### On the band gaps of crystals that contain oxygen

The table below lists the band gaps of 14 crystals that contain oxygen, which I calculated with AM05 in SIESTA. I should add that the structures themselves were relaxed earlier with r2SCAN, not with the method used for these values. The mean atomic mass in the table is not a result of the calculations. It follows directly from the formula.

```
crystal	band gap (eV)	mean atomic mass (u)
LiBO2 (P2_1/c)	5.8	12
CsP2H5O8 (P-1)	5.9	20
TiSiGeO6 (P2)	4.2	27
YAlO3 (Imma)	4.3	33
MgZn2O3 (I4/mmm)	1.7	34
CaZn2O3 (I4/mmm)	1.3	36
Sc2GaInO6 (R3)	3.2	37
Sr2NbAlO6 (P4/mmm)	0.4	39
GaInSiO4 (C2/m)	0.0	40
Sr2InPO6 (P4/mmm)	0.4	42
AlAgO2 (P6_3/mmc)	1.5	42
La2ScAlO6 (P-6m2)	3.2	45
Ba2ZrTiO6 (Pmm2)	2.3	51
HfWO4 (P2_13)	0.0	71
```

If I compare two crystals from the table, the one with the higher mean atomic mass more often than not has the smaller band gap. I would point to La2ScAlO6 and CaZn2O3 as a case that goes against this. Although La2ScAlO6 has the higher mean atomic mass (45 u, compared with 36 u), its band gap (3.2 eV) is larger than that of CaZn2O3 (1.3 eV).